Defect formation energy, maximum shift of a host atom and density of states near the Fermi level for point defects in crystals that contain platinum

Using VASP 6.6.1 with PBEsol, we calculated the defect formation energy, maximum shift of a host atom and density of states near the Fermi level of 15 point defects in crystals that contain platinum, and the results are collected in the table.

| crystal | crystal structure | defect | defect formation energy (eV) | max. shift of a host atom (Å) | DOS within 0.4 eV of the Fermi level (states/eV per atom) |
|---|---|---|---|---|---|
| Zr2TiPtSi4 | Pm | Pt vacancy, cell of 31 atoms | 1.97 | 1.76 | 0.511 |
| PtSi | Pnma | C interstitial, cell of 33 atoms | 3.97 | 0.38 | 0.269 |
| Pt2MoSi3 | Pmc2_1 | Pt-on-Mo antisite, cell of 24 atoms | 1.11 | 0.20 | 0.240 |
| Pt10Si2SnPb | Pmmm | Pt vacancy (site 4 of 4), cell of 27 atoms | 1.21 | 0.16 | 0.247 |
| PtRu2 | Immm | Pt vacancy, cell of 26 atoms | 2.74 | 0.12 | 0.957 |
| Nb3Pt | Pm-3n | Nb vacancy, cell of 31 atoms | 2.43 | 0.10 | 0.987 |
| LiMg2Pt | Heusler | Pt vacancy, cell of 31 atoms | 2.74 | 0.10 | 0.355 |
| Al3Pt2 | P-3m1 | Pt vacancy, cell of 44 atoms | 3.15 | 0.09 | 0.212 |
| Fe6NiPt | P4/mmm | Ni-on-Pt antisite, cell of 32 atoms | 0.43 | 0.07 | 1.021 |
| PtMo | WC type | Mo vacancy, −1% biaxial strain in the (0001) plane, cell of 35 atoms | 1.63 | 0.06 | 0.810 |
| Pt8Si3Ge | C2/m | Ge-on-Si antisite (site 2 of 2), cell of 24 atoms | 1.06 | 0.05 | 0.260 |
| Al2PtRh | P4/mmm | Rh-on-Pt antisite, −2.25% biaxial strain in the (001) plane, cell of 32 atoms | -0.26 | 0.05 | 0.487 |
| Ag3Pt | Cu3Au type | Pt-on-Ag antisite, cell of 32 atoms | 0.15 | 0.04 | 0.372 |
| AuPt3 | C2/c | Pt-on-Au antisite, cell of 32 atoms | 0.07 | 0.03 | 1.186 |
| PtRh | R-3m | Pt-on-Rh antisite, cell of 32 atoms | -0.04 | 0.02 | 1.546 |

As a rule, though not always, the entries with a higher defect formation energy also show a larger maximum shift of a host atom. The Pt vacancy in Al3Pt2 and the Pt-on-Mo antisite in Pt2MoSi3 run against this tendency: the Pt vacancy in Al3Pt2 has the higher defect formation energy of the two (3.15 eV against 1.11 eV), yet its maximum shift of a host atom is smaller (0.09 Å against 0.20 Å). Averaged over the 5 crystals that contain silicon, the maximum shift of a host atom is 0.51 Å. For the rest, it is 0.07 Å. The Pt vacancy in Zr2TiPtSi4 has the largest maximum shift of a host atom in the table, at 1.76 Å, and the Pt-on-Rh antisite in PtRh the smallest, at 0.02 Å. The defects are neutral, and their energies are for atoms exchanged with the pure elements.